### Density and volume per atom of crystals that contain calcium

The table lists the density and volume per atom of 9 crystals that contain calcium, calculated with LDA in VASP. The mean atomic mass is not a calculated result but follows from the formula.

\begin{tabular}{lrrrr}
\hline
crystal & structure & density (g/cm³) & mean atomic mass (u) & volume per atom (Å³) \\
\hline
NaCa3 & Fm-3m & 1.6 & 36 & 37.25 \\
NaCa3 & Cu3Au type & 1.6 & 36 & 36.88 \\
CaMg3 & P-6m2 & 1.9 & 28 & 25.35 \\
Ca3Y & Cu3Au type & 2.4 & 52 & 35.63 \\
Ca3AsP & Pm-3m & 2.7 & 45 & 28.28 \\
CaS & I4/mmm & 2.7 & 36 & 22.12 \\
CaSe & zinc blende & 3.0 & 60 & 33.21 \\
CaHI & P4/nmm & 4.3 & 56 & 21.68 \\
CsCaF3 & cubic perovskite & 4.4 & 46 & 17.19 \\
\hline
\end{tabular}

At 37.25 Å³, the volume per atom of NaCa3 (Fm-3m) is the largest in the table. The smallest is that of CsCaF3, at 17.19 Å³. Where the density is higher, the volume per atom is mostly smaller. CaSe and CaMg3 go against this tendency. The density of CaSe is higher (3.0 g/cm³ against 1.9 g/cm³), yet its volume per atom is larger: 33.21 Å³ against 25.35 Å³. CaSe has the larger volume per atom yet is the denser of the two. Its atoms are heavier on average, 60 u against 28 u for CaMg3. Since density is mean atomic mass divided by volume per atom, this difference in mass accounts for the higher density. Volumes from LDA are usually a little smaller than measured ones, so the densities are slightly too high.